# Band gap, lattice parameter a and density of selected crystals with the rock-salt structure that contain oxygen

For 11 crystals with the rock-salt structure that contain oxygen, the band gap, lattice parameter a and density given below were computed with VASP at the LAK level. Values of the mean atomic mass follow from the formula of each crystal and are not calculation results.

```
crystal,band gap (eV),a (Å),mean atomic mass (u),density (g/cm³)
BeO,9.782,3.6358,12.5,3.46
MgO,5.946,4.2032,20.2,3.60
FeO,0.000,4.3058,35.9,5.98
NiO,1.241,4.2391,37.3,6.51
ZnO,1.631,4.3248,40.7,6.68
SrO,3.836,5.2064,51.8,4.88
ZrO,0.000,4.6369,53.6,7.14
CdO,0.229,4.7859,64.2,7.78
BaO,2.510,5.6016,76.7,5.79
SmO,0.000,5.1168,83.2,8.25
EuO,0.000,5.1178,84.0,8.32
```

The band gap generally runs counter to the density, being smaller in crystals whose density is higher. One departure from the trend concerns CdO and FeO: the density of CdO is higher (7.78 g/cm³ versus 5.98 g/cm³), yet its band gap (0.229 eV) is larger than that of FeO (0.000 eV).